**Formation energy, minimum direct gap and effective hole mass across crystals of two elements**

We calculate the formation energy, minimum direct gap and effective hole mass of 17 crystals of two elements with rev-vdW-DF2 in VASP and collect the values in the table below. The mean atomic mass does not come from the calculations. It follows from the formula.

| crystal | formation energy (eV/atom) | minimum direct gap (eV) | hole mass (mₑ) | mean atomic mass (u) |
|---|---|---|---|---|
| HgS (Pnma) | -0.17 | 1.708 | 0.75 | 116.3 |
| PbO (Cmce) | -1.22 | 1.815 | 2.67 | 111.6 |
| GaSe (P6_3mc) | -0.56 | 0.672 | 0.19 | 74.3 |
| GaSe (R3m) | -0.57 | 0.647 | 0.19 | 74.3 |
| MgCl2 (R-3m) | -2.07 | 5.406 | 1.22 | 31.7 |
| Bi2O3 (Fd-3m) | -1.31 | 2.464 | 3.12 | 93.2 |
| HgSe (Pnma) | -0.10 | 1.047 | 0.58 | 139.8 |
| RuS2 (Pa-3) | -0.74 | 0.778 | 0.96 | 55.1 |
| SnS (Pnma) | -0.60 | 0.944 | 0.29 | 75.4 |
| AsS (C2/c) | -0.19 | 1.468 | 0.69 | 53.5 |
| SnO (Cmc2_1) | -1.33 | 1.669 | 0.88 | 67.4 |
| AuCl3 (P2_1/c) | -0.39 | 1.119 | 1.83 | 75.8 |
| Sn5O6 (P2_1/c) | -1.55 | 1.841 | 0.83 | 62.7 |
| SnCl2 (Pnma) | -1.19 | 3.300 | 1.41 | 63.2 |
| WS2 (P6_3/mmc) | -0.97 | 1.803 | 0.69 | 82.7 |
| Ge3Cl8 (P2_1/c) | -0.87 | 1.589 | 1.48 | 45.6 |
| Sb2O3 (Fd-3m) | -1.47 | 3.176 | 2.24 | 58.3 |

The mean effective hole mass is 1.95 mₑ for the 5 crystals that contain oxygen and 0.86 mₑ for all others. The table shows a tendency for the minimum direct gap to increase with the effective hole mass. AuCl3 breaks the pattern relative to Sn5O6. Its effective hole mass is larger (1.83 mₑ against 0.83 mₑ), and still its minimum direct gap is smaller (1.119 eV against 1.841 eV). A further counterexample comes from PbO and MgCl2. The effective hole mass of PbO (2.67 mₑ) exceeds that of MgCl2 (1.22 mₑ), yet PbO has a minimum direct gap of 1.815 eV, which is smaller than the 5.406 eV of MgCl2.